Crystals that contain sodium, calculated minimum direct gaps

I calculated the minimum direct gaps for 9 crystals that contain sodium with r2SCAN, using VASP, and list the results below. The mean atomic mass is not a calculated result but follows directly from the formula.

```
crystal	mean atomic mass (u)	minimum direct gap (eV)
Cs2NaAlF6 (Fm-3m)	43	8.07
Na5BrCl4 (R-3m)	34	5.12
NaBrO3 (P2_13)	30	5.06
Cs2NaScCl6 (Fm-3m)	55	4.42
NaTaO3 (cubic perovskite)	50	3.54
NaAsCO (R3m)	31	3.46
NaCdCl3 (cubic perovskite)	48	3.38
NaLaHfTiO6 (F-43m)	48	2.91
NaLaTi2O6 (Imm2)	35	2.50
```

Cs2NaAlF6 has the largest minimum direct gap in the table, at 8.07 eV, and NaLaTi2O6 the smallest, at 2.50 eV. The minimum direct gap and the mean atomic mass do not follow each other in any clear way here. I find a mean minimum direct gap of 3.49 eV for the 5 crystals that contain oxygen and of 5.25 eV for the remainder.